**Computed values of maximum atomic spin moment and density of states near the Fermi level for point defects in crystals that contain molybdenum**

The maximum atomic spin moment and density of states near the Fermi level of 8 point defects in crystals that contain molybdenum were obtained from LDA calculations run in SIESTA 5.4.2, and the results are tabulated here. The crystal structures had been relaxed with PBE+D3(BJ) before these calculations.

| crystal | crystal structure | defect | max. spin moment of an atom (μB) | DOS within 0.4 eV of the Fermi level (states/eV per atom) |
|---|---|---|---|---|
| TiMoTe2S2 | P-6m2 | Sb-doped, cell of 24 atoms | 0.00 | 0.621 |
| TaMoSe2S2 | P-6m2 | Fe-doped, −3% biaxial strain in the (0001) plane, cell of 24 atoms | 1.39 | 0.605 |
| VMoS4 | P-6m2 | S-on-Mo antisite, cell of 24 atoms | 0.00 | 0.536 |
| NbMoSe2S2 | P-6m2 | Fe-doped, cell of 24 atoms | 1.12 | 0.509 |
| VMoTeS3 | P3m1 | Cr-doped, cell of 24 atoms | 0.00 | 0.463 |
| VMoSeS3 | P3m1 | Bi-doped, cell of 24 atoms | 0.00 | 0.362 |
| TaMoS4 | P-3m1 | Cr-doped, cell of 36 atoms | 0.05 | 0.317 |
| VMoSe2S2 | P3m1 | H interstitial, cell of 25 atoms | 0.00 | 0.303 |

In this set of crystals, the maximum atomic spin moment gave no clear indication of the density of states near the Fermi level. No crystal in the table had a density of states near the Fermi level above that of Sb-doped TiMoTe2S2, which was 0.621 states/eV per atom, or below that of the H interstitial in VMoSe2S2, which was 0.303 states/eV per atom.